Density of states near the Fermi level and net spin moment per atom of crystals of space group P4/nmm

We ran PBEsol+SOC calculations in VASP on 8 crystals of space group P4/nmm, and the table shows the resulting density of states near the Fermi level and net spin moment per atom. Structure relaxation was done separately with PBEsol before the calculations shown here. Unlike the other columns, the mean atomic mass comes straight from the formula rather than from the calculations.

```
crystal  DOS within 0.2 eV of the Fermi level (states/eV per atom)  net moment per atom (μB)  mean atomic mass (u)
RbMnSb                                                       0.719                     1.384                  87.4
MnAlGe                                                       0.563                     0.591                  51.5
CsFeSb                                                       1.189                     0.000                 103.5
RbMnBi                                                       0.714                     1.496                 116.5
Gd2BiN                                                       0.216                     3.477                 134.4
RbMnP                                                        0.824                     0.542                  57.1
CsVSb                                                        1.107                     0.000                 101.9
LaMnPO                                                       0.573                     0.324                  60.2
```

Crystals with a higher density of states near the Fermi level mostly have a smaller net spin moment per atom, although the trend is not strict. One exception to this is RbMnSb, which has a higher density of states near the Fermi level than LaMnPO (0.719 states/eV per atom against 0.573 states/eV per atom), yet its net spin moment per atom of 1.384 μB is larger than the 0.324 μB of LaMnPO.